Crystals of space group P-3m1: Poisson's ratio, elastic constant C13, elastic constant C12 and mean nearest-neighbour distance

The following values of the Poisson's ratio, elastic constant C13, elastic constant C12 and mean nearest-neighbour distance refer to 7 crystals of space group P-3m1 and were obtained from GFN1-xTB calculations performed with tblite.

```
crystal	Poisson's ratio	C13 (GPa)	C12 (GPa)	mean nearest-neighbour distance (Å)
W2Se3S	0.219	12	26.0	2.486
SiSn5	0.377	36	56.8	2.707
GeSn	0.391	38	52.5	2.606
LiW3S6	0.257	39	41.0	2.442
Al3AsP2	0.303	67	58.2	2.546
SiC5	0.197	164	129.0	1.600
Ti3CN2	0.300	166	169.0	2.089
```

The highest Poisson's ratio in the table belongs to GeSn (0.391), the lowest to SiC5 (0.197). Crystals with a larger mean nearest-neighbour distance tend, on the whole, to have a higher Poisson's ratio as well. The tendency does not hold for W2Se3S and Ti3CN2. With a mean nearest-neighbour distance of 2.486 Å, W2Se3S exceeds Ti3CN2 (2.089 Å) in this respect, but its Poisson's ratio of 0.219 is lower than that of Ti3CN2, which is 0.300.